We calculated distance to the site's neighbours, change in volume per atom and density of states near the Fermi level for 10 point defects in crystals that contain titanium. The method was PBEsol and the program was the unnamed code. The results are collected in the table below.

```
crystal,crystal structure,defect,mean distance to neighbours (Å),change in volume (%),DOS within 0.4 eV of the Fermi level (states/eV per atom)
Ti2CN,R-3m,25% Se,2.36,9.7,0.357
ZrTiSi2,P2_1/m,25% Al,2.69,3.3,0.456
HfTiN2,C2,11.1% Bi,2.33,2.5,0.403
TiPt8,I4/mmm,12.5% Au,2.80,1.5,0.804
Ti3In,P6_3/mmc,"Hf-doped, cell of 24 atoms",2.95,1.2,1.226
TiAl2,Cmmm,"Hf-doped, cell of 36 atoms",2.85,1.0,0.477
TiFe2Sn,Heusler,25% Co,2.59,0.6,0.518
HfTi5N6,C2/m,"C-doped, cell of 24 atoms",2.14,0.6,0.386
HfTiIr2Si4,Pm,"Pd-doped, cell of 32 atoms",2.67,0.4,0.495
Ti2InN,P6_3/mmc,"Ga-doped, cell of 32 atoms",2.97,-1.2,0.508
```

For the density of states near the Fermi level, the two ends of the range are Hf-doped Ti3In and Ti2CN with 25% Se. Hf-doped Ti3In sits at the top with 1.226 states/eV per atom, and Ti2CN with 25% Se sits at the bottom with 0.357 states/eV per atom. For most crystals here, the distance to the site's neighbours and the density of states near the Fermi level change in the same direction. A larger distance to the site's neighbours usually comes with a higher density of states near the Fermi level. Hf-doped TiAl2 and TiFe2Sn with 25% Co go against this tendency. Hf-doped TiAl2 has the larger distance to the site's neighbours of the two (2.85 Å and 2.59 Å), but its density of states near the Fermi level of 0.477 states/eV per atom is lower than that of TiFe2Sn with 25% Co, which is 0.518 states/eV per atom. Ga-doped Ti2InN and TiPt8 with 12.5% Au also go against the tendency. With 2.97 Å, the distance to the site's neighbours of Ga-doped Ti2InN is larger than the 2.80 Å of TiPt8 with 12.5% Au. Its density of states near the Fermi level, however, is lower, at 0.508 states/eV per atom compared with 0.804 states/eV per atom. Of the crystals in the table, 4 contain nitrogen. These have a mean density of states near the Fermi level of 0.413 states/eV per atom. The other crystals have a mean of 0.663 states/eV per atom.